This table lists the volume per atom, elastic constant C13, Young's modulus and elastic constant C12 of 6 crystals that contain indium. The values were calculated with r2SCAN in VASP 6.6.1.

```
crystal             volume per atom (Å³)  C13 (GPa)  Young's modulus (GPa)  C12 (GPa)
AlIn2N3 (P-3m1)                    11.18         96                  303.5     144.25
YSc2InN4 (R-3m)                    12.55         94                  305.1     108.96
ScIn5N6 (P31m)                     15.44         98                  142.8     113.65
In4SeC2S (I-4)                     21.42         68                  100.0      66.02
AlGaIn2Sb4 (P-4m2)                 32.08         36                   69.2      19.56
In4Sb3P (P-4m2)                    32.66         37                   62.5      21.92
```

In most cases, a higher Young's modulus goes with a smaller volume per atom. The trend does not hold for YSc2InN4 and AlIn2N3. YSc2InN4 has a Young's modulus of 305.1 GPa, while AlIn2N3 has 303.5 GPa. However, YSc2InN4 has a volume per atom of 12.55 Å³, which is larger than the 11.18 Å³ of AlIn2N3.